## Table of band gap and formation energy for crystals that contain lithium

This table gives band gap and formation energy for 8 crystals that contain lithium. They were computed in VASP at the PBE level.

| crystal | structure | band gap (eV) | formation energy (eV/atom) |
|---|---|---|---|
| Li2H2SO | Pm | 3.2 | -1.072 |
| Li6NCl3 | I4/m | 2.5 | -1.240 |
| LiAgO | P-42m | 0.8 | -0.906 |
| Li2AlInI6 | Fm-3m | 0.7 | -0.644 |
| Li2PbSb2O7 | I4/mmm | 0.3 | -1.519 |
| Li2ZnSi3 | P3m1 | 0.0 | -0.125 |
| LiAg2Sn | Heusler | 0.0 | -0.233 |
| SrLi4 | P6_3/mmc | 0.0 | -0.003 |

Where the formation energy is higher, the band gap is mostly smaller. Li2H2SO and Li2PbSb2O7 go against this tendency. The formation energy of Li2H2SO is higher (-1.072 eV/atom against -1.519 eV/atom), yet its band gap is larger: 3.2 eV against 0.3 eV. The calculations do not settle which of these crystals can actually be made. Some of them exist only on paper.